**Results for point defects in crystals that contain tellurium: change in volume per atom and distance to the site's neighbours**

This table holds calculated change in volume per atom and distance to the site's neighbours for 8 point defects in crystals that contain tellurium. The calculations used PET-OMat-S and were run in UPET 0.3.1.

```
crystal	crystal structure	defect	change in volume (%)	mean distance to neighbours (Å)
RuTe2	Pa-3	25% In	10.10	3.0144
PdTe2	Pa-3	3.12% Br	-0.06	2.9836
Zn5Cd2Te6S	R3m	6.67% Ga	1.28	2.9748
Zn2CdTe3	P3m1	In-doped, cell of 24 atoms	2.82	2.8932
HgCdTe2	R3m	Au-doped, cell of 28 atoms	-1.31	2.7528
Cd4TeS3	P3m1	Sb-doped, cell of 32 atoms	1.99	2.7361
CoTe	NiAs type	12.5% Fe	-0.24	2.6214
Cd4TeSe2S	Pmm2	25% P	-1.39	2.5244
```

Crystals with a larger change in volume per atom mostly have a larger distance to the site's neighbours as well. An exception to this is In-doped Zn2CdTe3. Its change in volume per atom (2.82 %) is larger than that of PdTe2 with 3.12% Br (-0.06 %), yet its distance to the site's neighbours (2.8932 Å) is smaller than the 2.9836 Å of PdTe2 with 3.12% Br. In this set, RuTe2 with 25% In has the largest distance to the site's neighbours and Cd4TeSe2S with 25% P the smallest distance to the site's neighbours, with values of 3.0144 Å and 2.5244 Å.